Mean nearest-neighbour distance, density and formation energy of crystals of space group C2/m

Below you will find 17 crystals of space group C2/m, together with their mean nearest-neighbour distance, density and formation energy. These numbers were calculated using VASP and PBE. Bear in mind that the mean atomic mass needs no calculation of this kind, since it comes straight from the formula.

| crystal | mean nearest-neighbour distance (Å) | density (g/cm³) | formation energy (eV/atom) | mean atomic mass (u) |
|---|---|---|---|---|
| Li2As3 | 2.4829 | 3.5 | −0.2779 | 47.7 |
| Na2TaNbN4 | 2.2160 | 6.4 | −0.8623 | 47.0 |
| Y2ScAl2N5 | 2.1045 | 4.8 | −1.3656 | 34.7 |
| TaWSi4 | 2.6497 | 9.3 | −0.3739 | 79.5 |
| HfV2IrO8 | 1.9417 | 7.6 | −2.2226 | 50.0 |
| NaZr2CoCl11 | 2.4943 | 2.8 | −1.4765 | 43.6 |
| Sr2NbSnO6 | 2.1323 | 5.6 | −2.5123 | 48.3 |
| AlInS3 | 2.4199 | 3.7 | −0.7361 | 47.6 |
| MgCd5Te6 | 2.9165 | 6.4 | −0.3626 | 112.7 |
| Ni3Se4 | 2.4288 | 6.9 | −0.2819 | 70.3 |
| KAg3Se2 | 2.7696 | 5.8 | −0.4234 | 86.8 |
| TaNbN2 | 2.1517 | 11.5 | −0.9582 | 75.5 |
| InAg3 | 2.9108 | 9.4 | −0.0052 | 109.6 |
| AlCo2CuO4 | 1.8923 | 5.5 | −1.0264 | 34.0 |
| Y4SbClO4 | 2.4120 | 5.0 | −2.9341 | 57.7 |
| Al2NiAg | 2.5638 | 6.2 | −0.2008 | 55.1 |
| PdPt | 2.7726 | 16.2 | −0.0246 | 150.8 |

- The density ranges from 2.8 g/cm³ for NaZr2CoCl11 up to 16.2 g/cm³ for PdPt.
- In most cases, a crystal whose density is higher also has a higher mean atomic mass.
- Compare Na2TaNbN4 with Y4SbClO4. Although Na2TaNbN4 has the higher density of the two (6.4 g/cm³ and 5.0 g/cm³), its mean atomic mass of 47.0 u is lower than the 57.7 u of Y4SbClO4.
- Although the atoms in Y4SbClO4 are heavier than those in Na2TaNbN4, Y4SbClO4 is less dense. This is because each atom has more room, 19.075 Å³ compared with 12.130 Å³, and density is mean atomic mass divided by volume per atom.